## Listing of distance to the site's neighbours, maximum gap near the Fermi level and change in volume per atom for titanium-doped crystals that contain oxygen

The table lists distance to the site's neighbours, maximum gap near the Fermi level and change in volume per atom for 9 titanium-doped crystals that contain oxygen, calculated with HSE06 in the unnamed plane-wave code.

```
crystal,crystal structure,defect,mean distance to neighbours (Å),max. gap near the Fermi level (eV),change in volume (%)
CaAl2O4,P2_1/m,"Ti-doped, cell of 56 atoms",1.9935,3.3,1.28
BaMoO4,I4_1/a,"Ti-doped, cell of 24 atoms",1.8302,3.1,0.98
LaVO4,I4_1/amd,"Ti-doped, cell of 36 atoms",1.8032,4.1,0.82
Ca2VO3,C2/m,"Ti-doped, cell of 48 atoms",2.2282,1.9,0.23
Sc6TeO12,R-3,"Ti-doped, cell of 38 atoms",1.9902,2.6,-0.09
ZrO2,Pca2_1,"Ti-doped, cell of 48 atoms",2.1138,4.9,-0.34
MgBi2O6,P4_2/mnm,"Ti-doped, cell of 36 atoms",1.9747,1.3,-1.75
SnO2,P4_2/mnm,"Ti-doped, cell of 24 atoms",1.9783,3.5,-1.76
LaCO,C2/m,"Ti-doped, cell of 24 atoms",1.9672,3.1,-6.65
```

The maximum gap near the Fermi level ranges from 1.3 eV for Ti-doped MgBi2O6 to 4.9 eV for Ti-doped ZrO2. The table shows no consistent connection between maximum gap near the Fermi level and distance to the site's neighbours.